Calculated minimum direct gap, electron affinity, mean nearest-neighbour distance and surface energy for films that contain aluminium

This table holds calculated minimum direct gap, electron affinity, mean nearest-neighbour distance and surface energy for 9 films that contain aluminium. The method was r2SCAN, and the program was VASP 6.6.1.

<table>
<tr><th>crystal</th><th>crystal structure</th><th>film</th><th>minimum direct gap (eV)</th><th>electron affinity (eV)</th><th>mean nearest-neighbour distance (Å)</th><th>surface energy (J/m²)</th></tr>
<tr><td>GaAlN2(100)</td><td>Pca2_1</td><td>10.9 Å</td><td>2.7</td><td>3.261</td><td>1.850</td><td>2.153</td></tr>
<tr><td>NbAlO4(010)</td><td>P2_12_12</td><td>9.9 Å</td><td>2.8</td><td>4.055</td><td>1.859</td><td>1.313</td></tr>
<tr><td>AlN(001)</td><td>rock salt</td><td>14.2 Å</td><td>3.9</td><td>0.998</td><td>2.010</td><td>1.553</td></tr>
<tr><td>ScAlN2(110)</td><td>P4/mmm</td><td>15.0 Å</td><td>1.5</td><td>2.199</td><td>2.099</td><td>1.095</td></tr>
<tr><td>Al2BAsP2(100)</td><td>Imm2</td><td>5.5 Å</td><td>0.6</td><td>5.135</td><td>2.112</td><td>1.061</td></tr>
<tr><td>AlP(11-20)</td><td>wurtzite</td><td>3.9 Å</td><td>2.8</td><td>3.632</td><td>2.286</td><td>0.803</td></tr>
<tr><td>Al2GaSb2As(100)</td><td>Imm2</td><td>6.4 Å</td><td>0.7</td><td>4.806</td><td>2.521</td><td>0.677</td></tr>
<tr><td>Al3BiSbAs(11-20)</td><td>P3m1</td><td>6.4 Å</td><td>0.4</td><td>4.776</td><td>2.572</td><td>0.605</td></tr>
<tr><td>AlIn2Sb3(11-20)</td><td>P3m1</td><td>9.1 Å</td><td>1.3</td><td>3.838</td><td>2.744</td><td>0.474</td></tr>
</table>

- At the ends of the electron affinity range stand AlN(001), with 0.998 eV, and Al2BAsP2(100), with 5.135 eV.
- Crystals with a larger electron affinity mostly have a smaller minimum direct gap.
- The tendency fails for NbAlO4(010) and ScAlN2(110): electron affinity 4.055 eV against 2.199 eV, minimum direct gap 2.8 eV against 1.5 eV. The crystal with the larger electron affinity, NbAlO4(010), has the larger minimum direct gap.